The transverse speed of sound and formation energy of crystals of space group Pmmm from calculation

Below are the transverse speed of sound and formation energy of 7 crystals of space group Pmmm. They were calculated, not measured. The method was MACE-MPA-0, and the program was MACE.

| crystal | transverse speed of sound (km/s) | formation energy (eV/atom) |
|---|---|---|
| Ti3MoN4 | 4.38 | -1.411 |
| ZrHf3C3N | 4.23 | -1.233 |
| MnNi2Mo | 3.13 | -0.012 |
| Ti2AlCu | 3.09 | -0.216 |
| Ni2CuSn | 2.58 | -0.111 |
| Ta3W5 | 2.52 | -0.085 |
| Fe2CoPd | 2.11 | 0.023 |

The transverse speed of sound ranges from 2.11 km/s for Fe2CoPd to 4.38 km/s for Ti3MoN4. Where the transverse speed of sound is higher, the formation energy is mostly lower. An exception appears with MnNi2Mo and Ni2CuSn. With 3.13 km/s, MnNi2Mo has the higher transverse speed of sound, while Ni2CuSn has 2.58 km/s. The formation energy of MnNi2Mo, -0.012 eV/atom, is higher than the -0.111 eV/atom of Ni2CuSn.